Below you will find 15 crystals that contain zirconium. Their effective electron mass and volume per atom were computed with PBEsol in the unnamed plane-wave code. The mean atomic mass in the table is not a calculated result. It follows directly from the formula.

| crystal | electron mass (mₑ) | volume per atom (Å³) | mean atomic mass (u) |
|---|---|---|---|
| BaSrZrTiO6 (Pmm2) | 1.9 | 13.4 | 46 |
| ZrSi2SnO8 (P3m1) | 1.3 | 22.2 | 33 |
| ZrHf2O6 (P-3m1) | 0.9 | 10.7 | 60 |
| Zr3HfO8 (Amm2) | 0.8 | 11.1 | 48 |
| BaCaZr2O6 (Amm2) | 0.7 | 14.3 | 46 |
| ZrNiGe (half-Heusler) | 0.7 | 16.4 | 74 |
| ZrHf3Si4C8 (Cm) | 0.6 | 12.6 | 52 |
| BaSrZrTiO6 (Pmmm) | 0.6 | 13.2 | 46 |
| K4ZrCO6 (Imm2) | 0.6 | 17.5 | 30 |
| CaZrO3 (cubic perovskite) | 0.5 | 13.8 | 36 |
| ZrGeO4 (Pmn2_1) | 0.4 | 11.1 | 38 |
| Sr2ZrPbO6 (I4/m) | 0.4 | 14.1 | 57 |
| ZrHf2SnPb4O12 (Amm2) | 0.3 | 14.1 | 79 |
| ZrSiGeSnO8 (Imm2) | 0.3 | 10.6 | 37 |
| ZrHfSi2Se8 (I-4m2) | 0.2 | 24.2 | 80 |

Sorting by volume per atom does not bring any clear order into mean atomic mass for this set. Compare BaCaZr2O6 and ZrHf2SnPb4O12. Their volume per atom is close (14.3 Å³ versus 14.1 Å³), while their mean atomic mass is not (46 u versus 79 u).